# Worked example: Fermi velocity and formation energy of crystals that contain zinc

The table below lists the calculated Fermi velocity and formation energy of 19 crystals that contain zinc, obtained with PBEsol in VASP 6.6.1.

```
crystal            mean Fermi velocity (×10⁵ m/s)  formation energy (eV/atom)
Sc2ZnAl (Heusler)                           3.364                       −0.43
TiZn2Pd (P4/mmm)                            3.451                       −0.35
ZnCu2Ge (Heusler)                           8.648                        0.07
ZnRu2Si (P4/mmm)                            3.898                       −0.38
ZnCuTe2 (P3m1)                              4.829                       −0.16
ZnGa2 (fluorite)                           13.197                        0.03
ZnSe (NiAs type)                            3.525                       −0.39
ZnN (zinc blende)                           4.641                        0.51
Hf2ZnRe (Heusler)                           3.970                       −0.29
ScZn2Au (Heusler)                           6.571                       −0.49
Zn3Au (Fm-3m)                              14.251                       −0.09
ZnNi2C (Heusler)                            3.118                        0.81
ZnPbPN (P3m1)                               3.567                        0.33
Er2ZnSi (P4/mmm)                            0.751                       −0.54
LiZnCu2 (Heusler)                          10.987                       −0.09
YZnPt (I4mm)                                5.252                       −0.75
TiZn (R-3m)                                 3.671                       −0.05
ZnSiSbP (Pmm2)                              3.212                       −0.02
LiZn2Rh (Heusler)                           8.687                       −0.38
```

Comparing Fermi velocity with formation energy row by row, no consistent pattern appears. Splitting the table helps. For the 3 crystals that contain silicon, the mean Fermi velocity is 2.620 ×10⁵ m/s, and for the remaining ones it is 6.358 ×10⁵ m/s. Both ZnSe and ZnPbPN have close values of Fermi velocity (3.525 ×10⁵ m/s and 3.567 ×10⁵ m/s), yet ZnSe has a formation energy of −0.39 eV/atom and ZnPbPN one of 0.33 eV/atom.